Table of distance to the site's neighbours and change in volume per atom for platinum-doped crystals that contain silver

Calculations with EAM in LAMMPS give the distance to the site's neighbours and change in volume per atom of 7 platinum-doped crystals that contain silver. The table collects the results.

| crystal | crystal structure | defect | mean distance to neighbours (Å) | change in volume (%) |
|---|---|---|---|---|
| Ta2Al5Ag | P4/mmm | Pt-doped, cell of 32 atoms | 2.97 | 2.66 |
| Al6CuAg | P4/mmm | Pt-doped, cell of 32 atoms | 2.82 | −0.07 |
| AgAuPd2 | P2/m | Pt-doped, cell of 32 atoms | 2.80 | −0.10 |
| Ag3Au | Cu3Au type | Pt-doped, cell of 32 atoms | 2.85 | −0.60 |
| Ag | P6_3/mmc | Pt-doped, cell of 36 atoms | 2.86 | −0.68 |
| Cu3Ag3Au2 | P4mm | Pt-doped, cell of 32 atoms | 2.73 | −0.74 |
| NiAg | R-3m | Pt-doped, cell of 32 atoms | 2.69 | −0.92 |

On the whole, the distance to the site's neighbours is larger where the change in volume per atom is larger. This is a tendency, not a law. Not every pair follows this. Pt-doped Al6CuAg has a change in volume per atom of −0.07 %, and Pt-doped Ag one of −0.68 %. The distance to the site's neighbours of Pt-doped Al6CuAg is smaller, however, at 2.82 Å compared with 2.86 Å. Of all entries, Pt-doped Ta2Al5Ag has the largest distance to the site's neighbours (2.97 Å). At the other end stands Pt-doped NiAg, with 2.69 Å.